This table holds density, density of states near the Fermi level and volume per atom of 9 crystals that contain tantalum, each computed with MS2 using VASP 6.6.1.

| crystal | density (g/cm³) | DOS within 0.2 eV of the Fermi level (states/eV per atom) | volume per atom (Å³) |
|---|---|---|---|
| Ta3Nb5 (Pmmm) | 11.68 | 1.44 | 17.898 |
| Ti2TaCoSi4 (Pmmm) | 6.70 | 0.76 | 13.875 |
| Ti2TaPdSi4 (Pmmm) | 7.05 | 0.69 | 14.582 |
| Ta3Mo5 (Pmmm) | 13.08 | 0.54 | 16.225 |
| ZrTaSiGe (Pmm2) | 9.04 | 0.41 | 17.123 |
| TaNbWC3 (P3m1) | 12.65 | 0.39 | 10.802 |
| TiTa3C4 (Pm-3m) | 12.28 | 0.29 | 10.796 |
| ZrTa3C4 (Pm-3m) | 12.43 | 0.28 | 11.395 |
| Ta2C (CdI2 type) | 15.18 | 0.23 | 13.637 |

Where the density of states near the Fermi level is higher, the volume per atom is larger in most cases. Ti2TaCoSi4 and ZrTaSiGe run against this: Ti2TaCoSi4 has the higher density of states near the Fermi level (0.76 states/eV per atom against 0.41 states/eV per atom), yet its volume per atom is smaller, 13.875 Å³ against 17.123 Å³. Whether every crystal here can actually be made is not settled by calculations of this kind. Some are known only on paper.